# Computed minimum direct gap and electron affinity for a set of films with (110) faces

Every value in the table below is a calculated one: GPAW was used with RPBE to obtain the minimum direct gap and electron affinity of 14 films with (110) faces. Keep in mind that a different method, PBEsol, was used to relax the crystal structures before these calculations were done.

```json
[
  {"crystal": "GaP(110)", "crystal structure": "zinc blende", "film": "7.7 Å", "minimum direct gap (eV)": 2.0, "electron affinity (eV)": 3.9},
  {"crystal": "PbS(110)", "crystal structure": "rock salt", "film": "16.7 Å", "minimum direct gap (eV)": 0.9, "electron affinity (eV)": 3.5},
  {"crystal": "Al2SbAs(110)", "crystal structure": "–", "film": "9 Å, As at the surface", "minimum direct gap (eV)": 1.1, "electron affinity (eV)": 3.9},
  {"crystal": "MgCdSe2(110)", "crystal structure": "I-42d", "film": "10.6 Å", "minimum direct gap (eV)": 2.1, "electron affinity (eV)": 3.8},
  {"crystal": "ZnCd2Te3(110)", "crystal structure": "Cmc2_1", "film": "4.4 Å", "minimum direct gap (eV)": 2.8, "electron affinity (eV)": 2.7},
  {"crystal": "Li2GeO3(110)", "crystal structure": "Cmc2_1", "film": "9.5 Å", "minimum direct gap (eV)": 3.6, "electron affinity (eV)": 2.0},
  {"crystal": "AlSb(110)", "crystal structure": "–", "film": "9 Å, Sb at the surface", "minimum direct gap (eV)": 1.3, "electron affinity (eV)": 3.9},
  {"crystal": "Mg2Si(110)", "crystal structure": "antifluorite", "film": "11.2 Å", "minimum direct gap (eV)": 0.5, "electron affinity (eV)": 3.5},
  {"crystal": "CdO(110)", "crystal structure": "zinc blende", "film": "10.8 Å", "minimum direct gap (eV)": 0.5, "electron affinity (eV)": 5.1},
  {"crystal": "InAlN2(110)", "crystal structure": "P4/mmm", "film": "8.8 Å", "minimum direct gap (eV)": 1.7, "electron affinity (eV)": 3.0},
  {"crystal": "BPC2(110)", "crystal structure": "P222_1", "film": "14.3 Å", "minimum direct gap (eV)": 0.4, "electron affinity (eV)": 4.5},
  {"crystal": "Al2SbP(110)", "crystal structure": "–", "film": "9 Å, P at the surface", "minimum direct gap (eV)": 0.8, "electron affinity (eV)": 4.1},
  {"crystal": "CdSe(110)", "crystal structure": "rock salt", "film": "4.0 Å", "minimum direct gap (eV)": 1.0, "electron affinity (eV)": 4.0},
  {"crystal": "ZnTe(110)", "crystal structure": "zinc blende", "film": "12.9 Å", "minimum direct gap (eV)": 1.9, "electron affinity (eV)": 3.1}
]
```

Li2GeO3(110) stands out with the largest minimum direct gap in the table (3.6 eV), while the smallest minimum direct gap belongs to BPC2(110) (0.4 eV). As a rule, though not without exceptions, the crystals whose minimum direct gap is larger have a smaller electron affinity. One exception is worth pointing out: GaP(110) has a larger minimum direct gap than PbS(110) (2.0 eV against 0.9 eV), but its electron affinity is larger, 3.9 eV compared with 3.5 eV.